The following table summarizes the elastic constant C11, elastic constant C13 and density of states near the Fermi level of 14 crystals of space group P6_3/mmc, as calculated with VASP at the PBEsol level.

```
crystal  C11 (GPa)  C13 (GPa)  DOS within 0.2 eV of the Fermi level (states/eV per atom)
Li3Ag        44.71      14.46                                                       0.36
Mg           62.86      22.04                                                       0.43
Mg3Cd        79.61      27.94                                                       0.33
Li2Pt       118.00      17.69                                                       0.15
Cu3P        169.08      83.51                                                       0.08
Ag3Pt       221.20     103.03                                                       0.29
GaHgO2      223.61      58.82                                                       0.45
Ga2CS       236.99      58.96                                                       0.17
TiC         267.45      89.59                                                       0.12
Zr2HfC      270.46      67.53                                                       0.53
Zr2GaC      279.25      73.50                                                       0.37
Hf2RuC      345.71     140.03                                                       0.62
Nb2RuC      391.97     167.04                                                       0.62
ReB2        667.02     138.18                                                       0.21
```

A tendency for the elastic constant C13 to be higher in crystals whose elastic constant C11 is higher can be seen in the table. This tendency does not hold for Zr2HfC and Ag3Pt. Although Zr2HfC has the higher elastic constant C11 of the two (270.46 GPa against 221.20 GPa), its elastic constant C13, 67.53 GPa, is lower than that of Ag3Pt, 103.03 GPa.

An additional counterexample is provided by Ga2CS relative to Cu3P. The higher elastic constant C11 is found for Ga2CS (236.99 GPa, as opposed to 169.08 GPa), while the elastic constant C13 of Ga2CS, at 58.96 GPa, is lower than that of Cu3P at 83.51 GPa. Of all entries, Nb2RuC shows the highest elastic constant C13 (167.04 GPa) and Li3Ag the lowest (14.46 GPa).